## Crystals of space group P4mm: elastic constant C44, Young's modulus and elastic constant C11

For each of 7 crystals of space group P4mm, the table gives the elastic constant C44, Young's modulus and elastic constant C11 as calculated with PET-OMat-S in UPET.

| crystal | C44 (GPa) | Young's modulus (GPa) | C11 (GPa) |
|---|---|---|---|
| Ta3Nb4Ru7 | 62.24 | 183 | 326.75 |
| Hf2TaWN2 | 65.07 | 214 | 361.36 |
| Ni2Pt2Si3Ge | 68.90 | 133 | 165.11 |
| Nb2CuRu | 80.70 | 150 | 225.86 |
| TiAlNiCu | 90.16 | 85 | 137.04 |
| MnCr3GaIn | 93.18 | 188 | 244.10 |
| Al7Co2Cu3Ru2 | 96.77 | 183 | 208.27 |

On the whole, a higher elastic constant C11 goes with a higher Young's modulus. One departure from the tendency involves Ta3Nb4Ru7 and MnCr3GaIn. Although Ta3Nb4Ru7 has the higher elastic constant C11 of the two, at 326.75 GPa against 244.10 GPa, its Young's modulus of 183 GPa is lower than the 188 GPa of MnCr3GaIn. The highest elastic constant C11 in the table belongs to Hf2TaWN2, at 361.36 GPa, and the lowest to TiAlNiCu, at 137.04 GPa. For the 3 crystals that contain copper, the elastic constant C11 averages 190.39 GPa. The remaining entries average 274.33 GPa.